For 10 point defects in crystals that contain lithium, change in volume per atom, distance to the site's neighbours, gap between filled and empty levels and substitution energy were computed. The method was r2SCAN, and the program was the unnamed code. The table shows the results.

```
crystal	crystal structure	defect	change in volume (%)	mean distance to neighbours (Å)	gap between filled and empty levels (eV)	substitution energy (eV)
Li2GeO3	Cmc2_1	Si-doped, cell of 36 atoms	-1.27	1.6471	4.604	-3.6
Li6BrClO2	P4/mmm	Ni-doped, cell of 30 atoms	0.50	1.9618	1.052	3.1
LiZrAlPd	F-43m	Hf-doped, cell of 32 atoms	-0.25	2.7325	0.893	0.2
Li4Co3OF8	Cm	Fe-doped, cell of 48 atoms	0.18	2.0639	0.460	-0.3
Li2PNO2	Cmc2_1	Sn-doped, cell of 36 atoms	6.07	1.9732	0.383	6.5
LiAuTe	Fddd	Mg-doped, cell of 24 atoms	-3.05	2.7163	0.000	-0.8
LiO	P6_3/mmc	Ca-doped, cell of 72 atoms	3.44	2.2464	0.000	0.5
LiNbO2	P6_3/mmc	F-doped, cell of 32 atoms	0.92	2.2158	0.000	1.9
LiTaO3	R3c	B-doped, cell of 40 atoms	-1.06	2.1546	0.000	4.5
LiGeBO4	I-4	Hg-doped, −1.2% biaxial strain in the (001) plane, cell of 56 atoms	2.45	2.3024	0.000	6.8
```

A larger change in volume per atom mostly goes with a higher substitution energy. Compare Ca-doped LiO and B-doped LiTaO3. For Ca-doped LiO, the change in volume per atom is 3.44 %, for B-doped LiTaO3 it is -1.06 %. So the change in volume per atom of Ca-doped LiO is larger. But the substitution energy of Ca-doped LiO, 0.5 eV, is lower than that of B-doped LiTaO3, 4.5 eV. Hg-doped LiGeBO4 has the highest substitution energy in the table, 6.8 eV. The lowest substitution energy belongs to Si-doped Li2GeO3, with -3.6 eV. The defects are neutral. Their energies are for atoms exchanged with the pure elements.